The table below covers 7 crystals of space group P4/mmm that contain sulfur. For each one it gives the density of states near the Fermi level and formation energy as I computed them with r2SCAN in GPAW.

```
crystal   DOS within 0.2 eV of the Fermi level (states/eV per atom)  formation energy (eV/atom)
ZnSnS2                                                         0.20                       -0.42
ZnHgSeS                                                        0.25                       -0.29
LaTiSO2                                                        0.38                       -2.78
CrSO6                                                          0.29                       -0.57
GaInS2                                                         0.34                       -0.50
CdSnTeS                                                        0.15                       -0.34
ScP2S4Br                                                       0.26                       -0.54
```

I see a tendency for a higher formation energy to come with a lower density of states near the Fermi level, with a few entries that don't follow it. One case that doesn't fit is ZnHgSeS compared with ZnSnS2. The formation energy of ZnHgSeS is -0.29 eV/atom and that of ZnSnS2 is -0.42 eV/atom, but the density of states near the Fermi level of ZnHgSeS (0.25 states/eV per atom) is higher than the 0.20 states/eV per atom of ZnSnS2. The density of states near the Fermi level ranges from 0.15 states/eV per atom for CdSnTeS up to 0.38 states/eV per atom for LaTiSO2.